The following 18 crystals that contain indium were calculated with MACE-MPA-0 in MACE, and the table gives their elastic constant C33, elastic constant C11 and volume per atom.

```
crystal,C33 (GPa),C11 (GPa),volume per atom (Å³)
InCu6Sn (P-6m2),172.2,141.0,14.4
InCuO2 (R-3m),279.6,145.6,14.4
In2CO (R-3m),272.9,189.5,14.1
Ga5InAs4P2 (R3),137.4,111.2,23.7
GaIn3S6 (R3),114.2,118.5,21.6
Ga2In5Sb7 (R3m),81.3,73.7,34.3
In7Sb3P4 (R3m),84.2,82.7,30.4
YAl2InO6 (P-3m1),276.6,251.8,11.7
InCo3CuAg (P3m1),251.4,237.1,13.9
InB6Sb5P2 (R3m),46.2,131.6,18.7
Y2In3N5 (R-3m),245.6,272.9,13.8
GaIn2SbAs2 (P-3m1),79.0,81.9,23.7
YSc2In2N5 (R3m),339.8,324.4,12.7
GaInAsN (R3m),125.7,129.8,19.5
AlInIr6 (P4/mmm),352.4,358.1,15.1
In3AgSe2N2 (P-4m2),109.5,113.5,21.6
In5BN6 (R3),192.7,192.4,13.7
Al2GaInO6 (P-3m1),318.4,288.9,10.5
```

At the upper end of the volume per atom range is Ga2In5Sb7 with 34.3 Å³. At the lower end is Al2GaInO6 with 10.5 Å³. Crystals with a higher elastic constant C11 tend to have a smaller volume per atom, though not in every case. AlInIr6 and In5BN6 do not follow this tendency. AlInIr6 has the higher elastic constant C11 (358.1 GPa against 192.4 GPa), but its volume per atom (15.1 Å³) is larger than that of In5BN6 (13.7 Å³).